This table gives calculated lattice parameter a and band gap for 8 crystals of space group R-3m that contain antimony. The method is r2SCAN+D4, and the program is VASP. The column of mean atomic masses is derived from the formulas rather than computed.

```
crystal   a (Å)  band gap (eV)  mean atomic mass (u)
BiSbTe3    4.34          0.502                   143
Sb         4.34          0.000                   122
GaSb       4.32          0.254                    96
Sb2Te3     4.29          0.329                   125
Sb2Te2Se   4.20          0.207                   116
Sb2Se3     4.03          0.201                    96
Sb2S3      3.89          0.584                    68
AlSb       3.34          0.000                    74
```

Sorting by lattice parameter a leaves the band gap without a recognisable pattern. For BiSbTe3 and GaSb, the lattice parameters a almost match at 4.34 Å and 4.32 Å, yet the band gaps are clearly apart, 0.502 eV against 0.254 eV.